Each of the 12 crystals with the fcc structure in the table has its bulk modulus, Poisson's ratio and mean nearest-neighbour distance from a calculation with PBE, run in VASP.

| crystal | bulk modulus (GPa) | Poisson's ratio | mean nearest-neighbour distance (Å) |
|---|---|---|---|
| Ru | 309 | 0.244 | 2.694 |
| La | 25 | 0.252 | 3.734 |
| Sr | 12 | 0.281 | 4.265 |
| Re | 371 | 0.286 | 2.767 |
| Tc | 300 | 0.298 | 2.735 |
| Hf | 103 | 0.304 | 3.166 |
| Sc | 51 | 0.308 | 3.267 |
| Mg | 36 | 0.322 | 3.193 |
| Li | 14 | 0.323 | 3.053 |
| Zr | 90 | 0.337 | 3.202 |
| Ti | 107 | 0.346 | 2.906 |
| Pt | 250 | 0.396 | 2.805 |

The bulk modulus ranges from 12 GPa for Sr to 371 GPa for Re. Crystals with a larger mean nearest-neighbour distance mostly have a lower bulk modulus. The tendency does not hold for Sc and Li. The mean nearest-neighbour distance of Sc is larger (3.267 Å against 3.053 Å), but its bulk modulus is higher (51 GPa against 14 GPa).